## Point defects in crystals that contain nitrogen: maximum atomic spin moment and maximum gap near the Fermi level

None of the values below were measured. The maximum atomic spin moment and maximum gap near the Fermi level of these 10 point defects in crystals that contain nitrogen were calculated with HSE06 in VASP 6.6.1.

```
crystal   crystal structure                                      defect  max. spin moment of an atom (μB)  max. gap near the Fermi level (eV)
Si3N4                  P31c                  Mg-doped, cell of 28 atoms                               0.5                                 4.4
BN                 wurtzite                  Ni-doped, cell of 72 atoms                               1.8                                 3.2
Mg2PN3               Cmc2_1                  Se-doped, cell of 36 atoms                               0.2                                 2.9
SiN2                   Pa-3                  Se-doped, cell of 24 atoms                               0.3                                 2.8
MgSiN2               Pna2_1                                    12.5% Se                               0.1                                 2.1
Ga2B3N5                  Cm   N vacancy (site 2 of 5), cell of 29 atoms                               0.2                                 1.8
Si2SnN4                  Cc                   O-doped, cell of 28 atoms                               0.3                                 1.5
Si3Sn3N8                 C2  Sn vacancy (site 2 of 2), cell of 27 atoms                               0.6                                 1.5
ZrZnN2                 P3m1                  Ge-doped, cell of 36 atoms                               0.3                                 1.0
Mg3BN3               P4/mmm                   C-doped, cell of 56 atoms                               0.3                                 0.6
```

Ni-doped BN tops the list for maximum atomic spin moment with 1.8 μB, while MgSiN2 with 12.5% Se comes last with 0.1 μB. Knowing the maximum gap near the Fermi level of a crystal here says little about its maximum atomic spin moment. For maximum atomic spin moment, the 3 crystals that contain boron average 0.8 μB, against 0.3 μB for the others.